The values of maximum atomic spin moment and gap between filled and empty levels below were calculated, not measured. They cover 6 point defects in crystals that contain calcium and were obtained with PBEsol in GPAW 26.7.0. The geometries used here were relaxed with PBE first.

```
crystal     crystal structure                                           defect  max. spin moment of an atom (μB)  gap between filled and empty levels (eV)
CaF2                 fluorite                      F vacancy, cell of 23 atoms                              0.03                                      0.62
Ca2WMoO8                   C2                                          12.5% N                              0.25                                      0.49
Rb2CaSnCl6                 R3                       Sr-doped, cell of 30 atoms                              0.26                                      1.04
Na2CaOF2               P4/mmm                     Ca vacancy, cell of 23 atoms                              0.32                                      0.00
CaClF                    Pmmn  25% Se, +1.2% biaxial strain in the (100) plane                              0.34                                      0.00
CaPtB2O6                  R-3                                           25% Si                              0.51                                      0.00
```

As a tendency, a larger maximum atomic spin moment goes with a smaller gap between filled and empty levels. Sr-doped Rb2CaSnCl6 and the F vacancy in CaF2 go against the tendency. The maximum atomic spin moment is larger for Sr-doped Rb2CaSnCl6, at 0.26 μB against 0.03 μB. Its gap between filled and empty levels is still larger, at 1.04 eV against 0.62 eV. CaPtB2O6 with 25% Si has the largest maximum atomic spin moment in the table, at 0.51 μB. The F vacancy in CaF2 has the smallest, at 0.03 μB. For the 3 crystals that contain oxygen, the mean maximum atomic spin moment is 0.36 μB. For the rest it is 0.21 μB.